Using VASP at the PBEsol level, the density, volume per atom and formation energy were obtained for 11 crystals that contain boron. They are listed below. The mean atomic mass is fixed by the formula and is not an output of the calculations.

| crystal | mean atomic mass (u) | density (g/cm³) | volume per atom (Å³) | formation energy (eV/atom) |
|---|---|---|---|---|
| Al2GaBP4 (P3m1) | 32.3 | 2.961 | 18.111 | -0.2899 |
| In5BN6 (Cm) | 55.7 | 6.735 | 13.743 | -0.0025 |
| Ti3Ga2Cu3B (Amm2) | 53.8 | 6.771 | 13.202 | -0.2037 |
| GdB6 (Pm-3m) | 31.7 | 5.394 | 9.767 | -0.4563 |
| CdB2H8 (P4_2nm) | 12.9 | 2.346 | 9.145 | -0.0112 |
| B5P3N2 (Imm2) | 17.5 | 3.193 | 9.099 | -0.4312 |
| Al2InB3N6 (P31m) | 23.8 | 4.442 | 8.886 | -0.6916 |
| VFe7B4 (Cmm2) | 40.4 | 7.739 | 8.674 | -0.4061 |
| Ni4BC (I422) | 42.9 | 8.480 | 8.407 | 0.0250 |
| CoNi2PdB4 (Pm) | 40.7 | 8.057 | 8.398 | -0.2441 |
| B4C3 (R-3m) | 11.3 | 3.002 | 6.263 | 0.2246 |

The extremes of density are Ni4BC with 8.480 g/cm³ and CdB2H8 with 2.346 g/cm³. On the whole, the mean atomic mass is higher where the density is higher.

Compare CoNi2PdB4 with In5BN6: the density is 8.057 g/cm³ and 6.735 g/cm³ respectively, so CoNi2PdB4 has the higher density, yet its mean atomic mass is lower (40.7 u against 55.7 u). Density is mass per volume, and here the volume decides it: 13.743 Å³ per atom in In5BN6 against 8.398 Å³ in CoNi2PdB4. Hence In5BN6 is less dense despite its heavier atoms. B5P3N2 and Al2GaBP4 are a further exception. B5P3N2 has the higher density (3.193 g/cm³ against 2.961 g/cm³), yet its mean atomic mass of 17.5 u is lower than that of Al2GaBP4, which is 32.3 u. Although the atoms of Al2GaBP4 are heavier, it is the less dense of the two because they take up more room: 18.111 Å³ per atom against 9.099 Å³ for B5P3N2. Al2GaBP4 and B4C3 have nearly the same density (2.961 g/cm³ and 3.002 g/cm³) but clearly different mean atomic masses (32.3 u and 11.3 u).

Bear in mind that some of these crystals exist only on paper, and calculations like these cannot tell whether all of them can be made.